Crystals of three elements: elastic constant C33, Debye temperature and shear modulus

Using PET-MAD-S 1.6 in UPET 0.3.1, the elastic constant C33, Debye temperature and shear modulus were calculated for 9 crystals of three elements, and the results are tabulated below.

| crystal | structure | C33 (GPa) | elastic Debye temperature (K) | shear modulus (GPa) |
|---|---|---|---|---|
| AlGa3P4 | P-4m2 | 123 | 441.02 | 49 |
| Ti3MoC4 | I4/mmm | 550 | 803.21 | 163 |
| YB2C2 | P4/mbm | 193 | 745.57 | 104 |
| LaGaPt | P-62m | 143 | 195.45 | 27 |
| ZnPbS2 | R-3m | 132 | 223.51 | 23 |
| Ta3NbC4 | I4/mmm | 603 | 489.48 | 139 |
| Zr3Nb2C5 | I4/mmm | 534 | 695.81 | 167 |
| NbPtMo2 | P4_2/mmc | 347 | 310.61 | 68 |
| TiTaGe2 | P4mm | 337 | 318.31 | 56 |

Where the elastic constant C33 is higher, the shear modulus is mostly higher too. For Ta3NbC4 and Zr3Nb2C5 the order is different: Ta3NbC4 has the higher elastic constant C33 (603 GPa versus 534 GPa), while its shear modulus (139 GPa) is lower than that of Zr3Nb2C5 (167 GPa). Crystals that contain carbon (4 in the table) average 470 GPa in elastic constant C33, and the rest 216 GPa. Values of elastic constant C33 range from 123 GPa for AlGa3P4 to 603 GPa for Ta3NbC4.